Below are 10 point defects in crystals that contain silicon with their outward shift of the neighbours, maximum shift of a host atom and density of states near the Fermi level. Each value was computed in the unnamed plane-wave code at the PBEsol level.

| crystal | crystal structure | defect | mean outward shift of neighbours (Å) | max. shift of a host atom (Å) | DOS within 0.4 eV of the Fermi level (states/eV per atom) |
|---|---|---|---|---|---|
| W4Si7Ge | Amm2 | Si vacancy (site 4 of 5), cell of 35 atoms | -0.03 | 0.183 | 0.30 |
| TiTaSi4 | Amm2 | Si vacancy (site 3 of 4), cell of 29 atoms | -0.04 | 0.162 | 0.31 |
| TaNbSi2C4 | P3m1 | Nb-on-Si antisite (site 1 of 2), cell of 32 atoms | 0.13 | 0.151 | 0.36 |
| Ni3PtSi4 | Pm | Si-on-Ni antisite (site 3 of 3), cell of 32 atoms | 0.05 | 0.147 | 0.32 |
| LaPt3Si | P4mm | La vacancy, cell of 29 atoms | -0.03 | 0.146 | 0.39 |
| TiVSi2Ge2 | F222 | Ge-on-Ti antisite, cell of 36 atoms | 0.07 | 0.114 | 0.43 |
| Mn3Ni2Si | Fd-3m | Ni vacancy, cell of 23 atoms | -0.04 | 0.109 | 0.83 |
| CoNiSi2 | Pmn2_1 | Si vacancy (site 2 of 2), −1.5% biaxial strain in the (100) plane, cell of 31 atoms | -0.02 | 0.106 | 0.45 |
| Ti10Si3Ge3 | P-62m | Ti vacancy (5-fold site), cell of 31 atoms | -0.04 | 0.096 | 0.73 |
| Co3NiSi8 | Cmmm | Si vacancy (next to 3 Co and 1 Ni), cell of 23 atoms | 0.00 | 0.025 | 0.37 |

Of all entries, the Ni vacancy in Mn3Ni2Si shows the highest density of states near the Fermi level, 0.83 states/eV per atom. At the other end is the Si vacancy in W4Si7Ge, with 0.30 states/eV per atom. A higher density of states near the Fermi level usually goes with a smaller maximum shift of a host atom in this table. Compare the Ni vacancy in Mn3Ni2Si and the Si vacancy in Co3NiSi8. The Ni vacancy in Mn3Ni2Si has the higher density of states near the Fermi level, 0.83 states/eV per atom against 0.37 states/eV per atom. Its maximum shift of a host atom, 0.109 Å, is still larger than the 0.025 Å of the Si vacancy in Co3NiSi8.